**Bulk modulus and Young's modulus computed for crystals of space group Pmmm**

The data set contains 9 crystals of space group Pmmm. For each, the bulk modulus and Young's modulus were calculated with MACE-MPA-0, using MACE.

| crystal | bulk modulus (GPa) | Young's modulus (GPa) |
|---|---|---|
| Pb4Se3S | 45 | 57.25 |
| InSnBrO3 | 97 | 124.46 |
| ScZrGa2 | 91 | 126.33 |
| AlAuPt10P2 | 217 | 157.22 |
| ZrNb3O8 | 214 | 180.28 |
| Mn2Fe3Co3 | 153 | 198.67 |
| Fe2Ni2PdPt3 | 206 | 230.58 |
| Hf4Ti2SiGeO16 | 208 | 272.37 |
| TaNb3C4 | 345 | 477.34 |

Crystals with a higher Young's modulus tend to have a higher bulk modulus as well, although the relation is not strict. The tendency does not hold for Fe2Ni2PdPt3 and AlAuPt10P2. Although the Young's modulus of Fe2Ni2PdPt3 is higher (230.58 GPa compared with 157.22 GPa), its bulk modulus, 206 GPa, is lower than that of AlAuPt10P2, 217 GPa. TaNb3C4 shows the highest Young's modulus in the set, 477.34 GPa, while Pb4Se3S shows the lowest, 57.25 GPa. Calculations of this kind do not show whether all of these crystals can be made. Some of them exist only on paper.